Results for films that contain platinum: surface energy and work function

Collected below are the surface energy and work function of 18 films that contain platinum, obtained from PBEsol calculations carried out with VASP 6.6.1.

```json
[
  {"crystal": "TiNi2Pt2Mo(010)", "crystal structure": "Cm", "film": "8.2 Å", "surface energy (J/m²)": 2.631, "work function (eV)": 4.464},
  {"crystal": "PtMo(001)", "crystal structure": "Pmma", "film": "19.7 Å", "surface energy (J/m²)": 2.497, "work function (eV)": 5.250},
  {"crystal": "Ni2Pt(110)", "crystal structure": "I4/mmm", "film": "3.7 Å", "surface energy (J/m²)": 2.427, "work function (eV)": 5.444},
  {"crystal": "Co2PtSi6(001)", "crystal structure": "Immm", "film": "5.7 Å", "surface energy (J/m²)": 1.938, "work function (eV)": 4.916},
  {"crystal": "FeCo2Pt3(110)", "crystal structure": "P4/mmm", "film": "3.8 Å", "surface energy (J/m²)": 2.482, "work function (eV)": 5.223},
  {"crystal": "In2Pt(110)", "crystal structure": "antifluorite", "film": "9.0 Å", "surface energy (J/m²)": 0.997, "work function (eV)": 4.429},
  {"crystal": "AlPt(001)", "crystal structure": "P2_13", "film": "4.9 Å", "surface energy (J/m²)": 1.646, "work function (eV)": 4.797},
  {"crystal": "ZrTiPt2Si2(100)", "crystal structure": "Pmn2_1", "film": "3.8 Å", "surface energy (J/m²)": 2.336, "work function (eV)": 4.380},
  {"crystal": "Al4CuPt(100)", "crystal structure": "I422", "film": "6.1 Å", "surface energy (J/m²)": 1.562, "work function (eV)": 4.394},
  {"crystal": "PdPtSi2(100)", "crystal structure": "Pmn2_1", "film": "3.5 Å", "surface energy (J/m²)": 1.432, "work function (eV)": 4.913},
  {"crystal": "TiPtSi(010)", "crystal structure": "Pnma", "film": "9.4 Å", "surface energy (J/m²)": 2.553, "work function (eV)": 4.748},
  {"crystal": "PdPtSiGe(100)", "crystal structure": "Pmn2_1", "film": "7.2 Å", "surface energy (J/m²)": 1.528, "work function (eV)": 4.769},
  {"crystal": "CuPtO2(110)", "crystal structure": "Pmna", "film": "4.9 Å", "surface energy (J/m²)": 1.374, "work function (eV)": 5.133},
  {"crystal": "PtIrSi2(010)", "crystal structure": "P2_1/m", "film": "7.1 Å", "surface energy (J/m²)": 2.178, "work function (eV)": 4.952},
  {"crystal": "Sc2Pt3Si2(010)", "crystal structure": "Pbam", "film": "8.7 Å", "surface energy (J/m²)": 2.012, "work function (eV)": 3.805},
  {"crystal": "FeNi2Pt(110)", "crystal structure": "Imma", "film": "8.5 Å", "surface energy (J/m²)": 2.084, "work function (eV)": 5.281},
  {"crystal": "Pt2SiGe(010)", "crystal structure": "Pmc2_1", "film": "6.0 Å", "surface energy (J/m²)": 1.921, "work function (eV)": 4.848},
  {"crystal": "GdPt3(111)", "crystal structure": "Cu3Au type", "film": "7.1 Å", "surface energy (J/m²)": 1.742, "work function (eV)": 4.454}
]
```

The work function gives little indication of the surface energy here. Of the crystals listed, 3 contain titanium. Their mean surface energy is 2.507 J/m², against 1.855 J/m² for the remainder.